### Computed values of maximum atomic spin moment and maximum gap near the Fermi level for point defects in crystals that contain oxygen

For 9 point defects in crystals that contain oxygen, the maximum atomic spin moment and maximum gap near the Fermi level given below were calculated with DD-RSH-CAM, using VASP. The crystal structures were relaxed beforehand with r2SCAN, a different method from the one used for these values.

| crystal | crystal structure | defect | max. spin moment of an atom (μB) | max. gap near the Fermi level (eV) |
|---|---|---|---|---|
| MgO2 | Pa-3 | 12.5% B | 0.30 | 4.2 |
| In2Si2O7 | Fd-3m | Zn-doped, cell of 44 atoms | 0.21 | 3.6 |
| LiNbO3 | R3c | Pt-doped, cell of 40 atoms | 0.42 | 2.3 |
| NbInO4 | P2/c | Zn-doped, cell of 24 atoms | 0.40 | 4.2 |
| Ta2O5 | C2/c | H interstitial, cell of 29 atoms | 0.54 | 4.2 |
| La3SO3 | R-3 | As-doped, cell of 28 atoms | 0.03 | 0.8 |
| Ga4CdO7 | C2/c | Ni-doped, cell of 24 atoms | 2.36 | 5.8 |
| In2CdO4 | spinel | 25% Mg | 0.16 | 2.2 |
| InGaZnO4 | R3m | Sr-doped, cell of 28 atoms | 0.11 | 3.2 |

Of the crystals listed, Ni-doped Ga4CdO7 has the largest maximum gap near the Fermi level (5.8 eV) and As-doped La3SO3 the smallest (0.8 eV). The maximum atomic spin moment and the maximum gap near the Fermi level tend to increase together across the table. Pt-doped LiNbO3 departs from this tendency: its maximum atomic spin moment is larger than that of MgO2 with 12.5% B (0.42 μB against 0.30 μB), yet its maximum gap near the Fermi level is smaller (2.3 eV against 4.2 eV).